For 19 point defects in crystals that contain selenium, the table gives the density of states near the Fermi level, distance to the site's neighbours and change in volume per atom as calculated with r2SCAN+rVV10. The calculations were run in VASP.

<table>
<tr><th>crystal</th><th>crystal structure</th><th>defect</th><th>DOS within 0.4 eV of the Fermi level (states/eV per atom)</th><th>mean distance to neighbours (Å)</th><th>change in volume (%)</th></tr>
<tr><td>PtSe2</td><td>CdI2 type</td><td>Hf-doped, cell of 27 atoms</td><td>0.1</td><td>2.66</td><td>7.20</td></tr>
<tr><td>TaWSe4</td><td>P-6m2</td><td>Sb-doped, cell of 24 atoms</td><td>0.4</td><td>2.70</td><td>4.27</td></tr>
<tr><td>Ti4Te3Se3S2</td><td>P3m1</td><td>25% Sb</td><td>0.5</td><td>2.73</td><td>4.13</td></tr>
<tr><td>TaSnSe4</td><td>P-3m1</td><td>In-doped, cell of 24 atoms</td><td>0.2</td><td>2.74</td><td>3.39</td></tr>
<tr><td>HfPtSe4</td><td>P-3m1</td><td>25% Sb</td><td>0.4</td><td>2.63</td><td>3.29</td></tr>
<tr><td>Pt2Se3S</td><td>P3m1</td><td>Sb-doped, cell of 24 atoms</td><td>0.3</td><td>2.65</td><td>2.78</td></tr>
<tr><td>PdSe2</td><td>Pa-3</td><td>Bi-doped, cell of 24 atoms</td><td>0.5</td><td>2.71</td><td>1.63</td></tr>
<tr><td>NiTeSe</td><td>P3m1</td><td>Fe-doped, cell of 27 atoms</td><td>0.5</td><td>2.54</td><td>1.17</td></tr>
<tr><td>TaWSe3S</td><td>P3m1</td><td>25% Nb</td><td>0.4</td><td>2.53</td><td>1.03</td></tr>
<tr><td>PdSe</td><td>NiAs type</td><td>Au-doped, cell of 36 atoms</td><td>0.5</td><td>2.75</td><td>0.83</td></tr>
<tr><td>W3MoTe5Se3</td><td>Pm</td><td>As-doped, cell of 24 atoms</td><td>0.3</td><td>2.56</td><td>-0.84</td></tr>
<tr><td>Cd2TeSe</td><td>P4/nmm</td><td>12.5% Ga</td><td>0.2</td><td>2.95</td><td>-1.02</td></tr>
<tr><td>NbW3Se8</td><td>Pmm2</td><td>12.5% P</td><td>0.4</td><td>2.40</td><td>-1.49</td></tr>
<tr><td>NbMoTeSe3</td><td>P3m1</td><td>Fe-doped, cell of 24 atoms</td><td>0.2</td><td>2.54</td><td>-1.71</td></tr>
<tr><td>Pt4Se7S</td><td>Pm</td><td>7.14% As</td><td>0.2</td><td>2.51</td><td>-3.10</td></tr>
<tr><td>TaWSe2S2</td><td>P3m1</td><td>25% P</td><td>0.2</td><td>2.30</td><td>-3.33</td></tr>
<tr><td>PtSeS</td><td>P3m1</td><td>25% P</td><td>0.2</td><td>2.38</td><td>-3.47</td></tr>
<tr><td>PtSnSe4</td><td>P-3m1</td><td>W-doped, cell of 24 atoms</td><td>0.3</td><td>2.54</td><td>-3.49</td></tr>
<tr><td>TaSe2</td><td>CdI2 type</td><td>25% P, −3% biaxial strain in the (0001) plane</td><td>0.4</td><td>2.45</td><td>-3.96</td></tr>
</table>

Crystals with a larger change in volume per atom mostly have a larger distance to the site's neighbours as well. HfPtSe4 with 25% Sb and Cd2TeSe with 12.5% Ga go against this. The change in volume per atom of HfPtSe4 with 25% Sb is larger (3.29 % against -1.02 %), but its distance to the site's neighbours is smaller than that of Cd2TeSe with 12.5% Ga (2.63 Å against 2.95 Å). A further case is Hf-doped PtSe2 compared with Au-doped PdSe. Their change in volume per atom values are 7.20 % and 0.83 %, so the larger change in volume per atom belongs to Hf-doped PtSe2, while their distance to the site's neighbours values are 2.66 Å and 2.75 Å, which means the distance to the site's neighbours of Hf-doped PtSe2 is smaller. The smallest distance to the site's neighbours belongs to TaWSe2S2 with 25% P, at 2.30 Å. The largest belongs to Cd2TeSe with 12.5% Ga, at 2.95 Å.